## Table of crystals of three elements with their computed elastic constant C13 and elastic constant C12

Let's start with the table. It holds the elastic constant C13 and elastic constant C12 of 18 crystals of three elements, all computed with PBE+D3 in SIESTA 5.4.2.

```
crystal	C13 (GPa)	C12 (GPa)
MgHgI4 (P-4m2)	10.0	3.07
AlIn2Sb3 (I-4m2)	34.4	20.02
GaInS2 (R3m)	13.1	25.04
LiInTe2 (I-42d)	27.5	25.57
CsKF2 (P4/mmm)	11.8	25.67
CsNaF2 (P4/mmm)	14.6	27.41
Ga2CdSe4 (I-4)	30.5	27.81
Ga2CdS4 (I-4)	35.6	30.65
HgCdTe2 (P-4m2)	46.4	32.07
Mg2PI (R3m)	9.7	33.45
MgHgS2 (P-4m2)	54.4	43.43
ZnSnAs2 (I-42d)	46.4	46.98
MgHgS2 (R3m)	43.6	50.85
Bi2SeO2 (R-3m)	17.2	53.19
LiBiO3 (R-3c)	66.7	71.29
Zn3CdO4 (P3m1)	94.4	87.16
LiAuO (I4/mmm)	44.9	89.33
CdSnO3 (R32)	88.8	136.88
```

If you scan the elastic constant C13 column, the top value belongs to Zn3CdO4 with 94.4 GPa and the bottom value to Mg2PI with 9.7 GPa. If you sort by elastic constant C13, the elastic constant C12 tends to climb along with it. It is a tendency, not a strict rule. Not every pair fits. For AlIn2Sb3 the elastic constant C13 is 34.4 GPa and for Mg2PI it is 9.7 GPa, so AlIn2Sb3 is ahead there. Its elastic constant C12, however, is lower: 20.02 GPa for AlIn2Sb3, 33.45 GPa for Mg2PI. The same thing happens with HgCdTe2 and Bi2SeO2. HgCdTe2 has a higher elastic constant C13 than Bi2SeO2 (46.4 GPa versus 17.2 GPa), and still its elastic constant C12 is lower, 32.07 GPa compared with 53.19 GPa. If we split the table, the 5 crystals that contain oxygen average 62.4 GPa in elastic constant C13, and the others average 29.1 GPa.